### The Fermi velocity, bulk modulus and formation energy of crystals of two elements

Set out below are the Fermi velocity, bulk modulus and formation energy of 6 crystals of two elements. Every value was calculated with SIESTA 5.4.2, using optB88-vdW.

| crystal | mean Fermi velocity (×10⁵ m/s) | bulk modulus (GPa) | formation energy (eV/atom) |
|---|---|---|---|
| LaIn (CsCl type) | 3.352 | 51.5 | -0.5113 |
| TiZn3 (Cu3Au type) | 3.444 | 101.2 | -0.2186 |
| Ti2Co (antifluorite) | 2.985 | 138.9 | -0.1077 |
| CoSi2 (fluorite) | 7.301 | 159.4 | -0.3586 |
| TiMo (Cmmm) | 4.468 | 182.5 | -0.1137 |
| TiN (rock salt) | 6.938 | 287.9 | -2.1910 |

Taken as a whole, the table shows the Fermi velocity increasing with the bulk modulus, albeit not in every case. Compare Ti2Co with LaIn. With 138.9 GPa against 51.5 GPa, Ti2Co has a higher bulk modulus, yet its Fermi velocity of 2.985 ×10⁵ m/s is lower than the 3.352 ×10⁵ m/s of LaIn. The Fermi velocity is highest for CoSi2, with 7.301 ×10⁵ m/s, and lowest for Ti2Co, with 2.985 ×10⁵ m/s.